Calculated effective electron mass and volume per atom, crystals that contain oxygen

The table below lists the effective electron mass and volume per atom of 10 crystals that contain oxygen, all calculated with revPBE in SIESTA.

| crystal | electron mass (mₑ) | volume per atom (Å³) |
|---|---|---|
| TiO2 (P6_222) | 1.2 | 20.3 |
| SiGeO4 (Cc) | 0.8 | 15.7 |
| Ba2TiSnO6 (P4/mmm) | 0.4 | 14.2 |
| LaTi2TaO8 (I-4m2) | 1.1 | 13.6 |
| ScTaO4 (Cmc2_1) | 2.2 | 13.3 |
| ScAlGaInO6 (Cm) | 0.3 | 12.5 |
| GaInO3 (R32) | 0.1 | 12.0 |
| Mg2ZnCd3O6 (C2/m) | 0.2 | 12.0 |
| ZrHf3O8 (P-43m) | 1.1 | 11.4 |
| LaYAl2O6 (R32) | 1.3 | 11.0 |

Of the crystals in the table, TiO2 had the largest volume per atom (20.3 Å³) and LaYAl2O6 the smallest volume per atom (11.0 Å³). No clear tendency linked the volume per atom to the effective electron mass among these crystals.